## Lattice parameter c, mean nearest-neighbour distance and lattice parameter b of crystals of space group Pmmm from calculation

Listed below are 7 crystals of space group Pmmm, each with its lattice parameter c, mean nearest-neighbour distance and lattice parameter b as calculated with PW91 in VASP 6.6.1.

```
crystal	c (Å)	mean nearest-neighbour distance (Å)	b (Å)
CsGeI2Br	8.19	3.1488	5.53
ZrHf2SiO8	6.77	1.9837	6.65
ZrHfSiGeO8	6.68	1.9396	6.56
ZrSiGe2O8	6.50	1.9008	6.49
BaSrTiSnO6	5.75	2.1722	5.73
SrTiSnPbO6	5.70	2.1572	5.69
SrCaTiSnO6	5.66	2.1393	5.64
```

With 6.65 Å, ZrHf2SiO8 has the largest lattice parameter b in the table, and CsGeI2Br has the smallest, at 5.53 Å. Crystals with a larger lattice parameter b mostly have a smaller mean nearest-neighbour distance. For ZrHf2SiO8, the lattice parameter b of 6.65 Å exceeds the 6.49 Å of ZrSiGe2O8, yet its mean nearest-neighbour distance is larger, 1.9837 Å against 1.9008 Å, contrary to the trend. The 3 crystals that contain zirconium have a mean lattice parameter b of 6.57 Å, the others one of 5.65 Å.